Using the unnamed code at the PBEsol level, we calculated the elastic constant C13, refractive index and elastic constant C44 of 19 crystals that contain oxygen. The results are tabulated below.

```
crystal     structure  C13 (GPa)  long-wavelength refractive index  C44 (GPa)
TaBO4        I4_1/amd     188.08                              2.27     162.71
ThSiO4       I4_1/amd     123.59                              1.94      60.66
La2ZnSiO6         R-3     117.60                              2.23      64.19
MgZnO2          P-4m2     117.58                              1.96      69.91
ScGaO3            R3c     116.20                              2.17      74.45
Ba2CaTi3O9      P-3m1     104.56                              2.57     102.89
ZrZnO3            R-3      99.69                              2.23      27.50
ZnSnO3            R-3      99.03                              2.20      27.60
MgTiO3            R3c      97.66                              2.27      73.12
Ba3HfSn2O9      P-3m1      95.71                              2.16     101.20
Mg2TiSnO6          R3      86.35                              2.11      72.15
Lu2MgHfO6          R3      86.21                              2.05      72.78
LiTaO3            R3c      82.56                              2.26      92.41
HfO2         P4_2/nmc      73.14                              2.28      24.24
In2CdSiO6         R-3      72.86                              2.20      53.96
RbKNb2O6          R3m      55.84                              2.33      30.66
Rb2KNb3O9        P3m1      51.25                              2.33      28.99
Ba4SrO5          I4/m      48.65                              2.06      36.56
SiO2           P3_221       8.24                              1.58      52.92
```

The elastic constant C13 does not appear to follow the refractive index in any consistent way here. Of the crystals listed, Ba2CaTi3O9 has the highest refractive index (2.57) and SiO2 the lowest (1.58).

For TaBO4, the refractive index is 2.27 and the elastic constant C13 188.08 GPa. For HfO2, the figures are 2.28 and 73.14 GPa, so a similar refractive index comes with a clearly different elastic constant C13. Averaged over the 4 crystals that contain silicon, the refractive index is 1.99. The remaining crystals average 2.22.